Table of maximum gap near the Fermi level and maximum atomic spin moment for point defects in crystals that contain cadmium

This entry collects maximum gap near the Fermi level and maximum atomic spin moment of 6 point defects in crystals that contain cadmium, each obtained with r2SCAN in GPAW 26.7.0.

| crystal | crystal structure | defect | max. gap near the Fermi level (eV) | max. spin moment of an atom (μB) |
|---|---|---|---|---|
| ZnCdSiGeO6 | R3 | Al-doped, cell of 40 atoms | 3.1 | 0.064 |
| CsCdBr3 | P6_3/mmc | In-doped, cell of 30 atoms | 2.0 | 0.277 |
| CdBr2 | – | Ga-doped, sheet, cell of 36 atoms | 2.0 | 0.329 |
| CdTe | zinc blende | Fe-doped, cell of 32 atoms | 0.6 | 3.286 |
| Cr2CdSe4 | spinel | 12.5% Ti | 0.4 | 2.956 |
| CdS | rock salt | Mn-doped, cell of 32 atoms | 0.3 | 4.354 |

As a rule, though not strictly, the maximum atomic spin moment falls as the maximum gap near the Fermi level rises in this table. Compare Fe-doped CdTe with Cr2CdSe4 with 12.5% Ti: the maximum gap near the Fermi level is 0.6 eV against 0.4 eV, while the maximum atomic spin moment is 3.286 μB against 2.956 μB, so the maximum atomic spin moment of Fe-doped CdTe is larger despite its larger maximum gap near the Fermi level.